# Gap between filled and empty levels and maximum atomic spin moment of point defects in crystals that contain oxygen: calculated values

Calculations were carried out with SIESTA at the LDA+U level for 7 point defects in crystals that contain oxygen. The gap between filled and empty levels and maximum atomic spin moment obtained are listed below. The crystal structures had been relaxed beforehand with PBE.

```
crystal     crystal structure                                     defect  gap between filled and empty levels (eV)  max. spin moment of an atom (μB)
MgZnH4O4                    –          Cu-doped, sheet, cell of 40 atoms                                      2.13                             0.696
NaFeO2                   C2/m                 Zn-doped, cell of 32 atoms                                      0.16                             4.173
CrAgO2                   R-3m                 Zn-doped, cell of 28 atoms                                      0.00                             2.908
ZnBeO2                   P3m1                 Cu-doped, cell of 36 atoms                                      0.71                             0.661
LiCuAg6O4                I222                  N-doped, cell of 24 atoms                                      0.02                             0.346
Li2Mn3CdO8               R-3m          Mn interstitial, cell of 29 atoms                                      0.14                             4.700
FeAgMo2O8                  P2  O vacancy (site 1 of 4), cell of 23 atoms                                      0.63                             3.817
```

Of all entries, Cu-doped MgZnH4O4 has the largest gap between filled and empty levels and Zn-doped CrAgO2 the smallest, with 2.13 eV and 0.00 eV respectively. No systematic dependence of the maximum atomic spin moment on the gap between filled and empty levels can be discerned from these data.